### Calculated band gaps of crystals that contain gallium

The following table summarises calculated band gaps for 11 crystals that contain gallium, obtained with HSEsol in VASP 6.6.1. Before these calculations, the structures were relaxed with a different method, PBEsol. The mean atomic mass listed in the table is obtained from the formula, not from the calculations.

```
crystal           mean atomic mass (u)  band gap (eV)
Sc2AlGaO6 (Cm)                      28           5.65
ScGaIn2O6 (R3)                      44           3.88
AlGaAg2O4 (P2/m)                    47           2.43
GaP (wurtzite)                      50           2.14
ScAlGaN3 (I4mm)                     31           1.86
GaAlAs2 (P-4m2)                     62           1.77
Al3Ga4As7 (R3m)                     63           1.65
GaInN2 (P-4m2)                      53           1.37
Ga4PN3 (P-43m)                      44           0.65
Ga3SbPN (P3m1)                      63           0.00
GaInBi2 (P-4m2)                    151           0.00
```

The band gap and the mean atomic mass broadly move in opposite directions. Where the band gap is larger, the mean atomic mass is usually lower. Comparing GaAlAs2 with Ga4PN3 shows a departure from the tendency: GaAlAs2 has the larger band gap (1.77 eV versus 0.65 eV) but the higher mean atomic mass (62 u versus 44 u). The 3 crystals that contain oxygen have a mean band gap of 3.99 eV, while the mean for the remaining crystals is 1.18 eV.